### Densities of states near the Fermi level computed for a set of crystals of three elements

The densities of states near the Fermi level of 10 crystals of three elements were computed at the revTPSS level with VASP. The table below collects the results. Structural relaxation had been done earlier with PBE, and those structures were used as input. Unlike the other columns, the mean atomic mass was obtained from the formula alone.

```json
[
  {"crystal": "Ta2NbSi6", "structure": "C222", "mean atomic mass (u)": 69.26, "DOS within 0.2 eV of the Fermi level (states/eV per atom)": 0.37},
  {"crystal": "CoAgSi2", "structure": "Pmn2_1", "mean atomic mass (u)": 55.74, "DOS within 0.2 eV of the Fermi level (states/eV per atom)": 0.43},
  {"crystal": "CoAuSi2", "structure": "Pmn2_1", "mean atomic mass (u)": 78.02, "DOS within 0.2 eV of the Fermi level (states/eV per atom)": 0.37},
  {"crystal": "PtIrSi2", "structure": "P2_1/m", "mean atomic mass (u)": 110.87, "DOS within 0.2 eV of the Fermi level (states/eV per atom)": 0.13},
  {"crystal": "CoCuSi2", "structure": "Pmn2_1", "mean atomic mass (u)": 44.66, "DOS within 0.2 eV of the Fermi level (states/eV per atom)": 0.39},
  {"crystal": "CrFeB8", "structure": "C2/m", "mean atomic mass (u)": 19.43, "DOS within 0.2 eV of the Fermi level (states/eV per atom)": 0.10},
  {"crystal": "ScTi3N4", "structure": "Pm-3m", "mean atomic mass (u)": 30.57, "DOS within 0.2 eV of the Fermi level (states/eV per atom)": 0.38},
  {"crystal": "TaMoN2", "structure": "P-6m2", "mean atomic mass (u)": 76.23, "DOS within 0.2 eV of the Fermi level (states/eV per atom)": 0.41},
  {"crystal": "InNi4Ge", "structure": "P-6m2", "mean atomic mass (u)": 70.37, "DOS within 0.2 eV of the Fermi level (states/eV per atom)": 0.62},
  {"crystal": "TiNbN2", "structure": "P4/mmm", "mean atomic mass (u)": 42.20, "DOS within 0.2 eV of the Fermi level (states/eV per atom)": 0.46}
]
```

InNi4Ge had the highest density of states near the Fermi level in the table (0.62 states/eV per atom), and CrFeB8 had the lowest density of states near the Fermi level (0.10 states/eV per atom). Comparing mean atomic mass with density of states near the Fermi level for these crystals gave no clear tendency in either direction. For CoCuSi2 0.39 states/eV per atom, CoAgSi2 0.43 states/eV per atom, CoAuSi2 0.37 states/eV per atom, in which one element moved down its group, the density of states near the Fermi level did not follow a single direction. The mean atomic mass of Ta2NbSi6 (69.26 u) was close to that of InNi4Ge (70.37 u). Their density of states near the Fermi level, however, was clearly different, at 0.37 states/eV per atom and 0.62 states/eV per atom.